This entry collects maximum shift of a host atom, defect formation energy and outward shift of the neighbours for 7 point defects in crystals that contain indium. The values come from r2SCAN calculations carried out in the unnamed plane-wave code.

| crystal | crystal structure | defect | max. shift of a host atom (Å) | defect formation energy (eV) | mean outward shift of neighbours (Å) |
|---|---|---|---|---|---|
| Ga2In2SbAs3 | R3m | As-on-In antisite (next to 3 As and 1 Sb), cell of 32 atoms | 0.0 | 1.90 | -0.010 |
| AlIn3P4 | P-43m | P-on-In antisite, cell of 32 atoms | 0.1 | 2.84 | -0.091 |
| In2Ni9Sb | P4/mmm | In vacancy, cell of 47 atoms | 0.1 | 2.66 | -0.118 |
| In3Sb2As | Imm2 | Sb-on-As antisite, cell of 30 atoms | 0.1 | 0.30 | 0.141 |
| AlGa3In3Sb7 | R3m | In-on-Ga antisite (site 2 of 3), cell of 42 atoms | 0.2 | -0.08 | 0.129 |
| Ga4In3Sb6As | Cm | As-on-Ga antisite (site 1 of 4), cell of 28 atoms | 0.2 | 1.54 | 0.095 |
| In5As2P2N | R3m | In-on-As antisite (site 2 of 2), cell of 30 atoms | 0.3 | 2.17 | 0.115 |

As a rule, though not always, a higher defect formation energy comes with a smaller outward shift of the neighbours. The tendency does not hold for the P-on-In antisite in AlIn3P4 and the In vacancy in In2Ni9Sb. Although the P-on-In antisite in AlIn3P4 has a higher defect formation energy (2.84 eV, against 2.66 eV for the In vacancy in In2Ni9Sb), its outward shift of the neighbours of -0.091 Å is larger than the -0.118 Å of the In vacancy in In2Ni9Sb. Crystals that contain arsenic, of which there are 4, have a mean outward shift of the neighbours of 0.085 Å. The rest average -0.027 Å.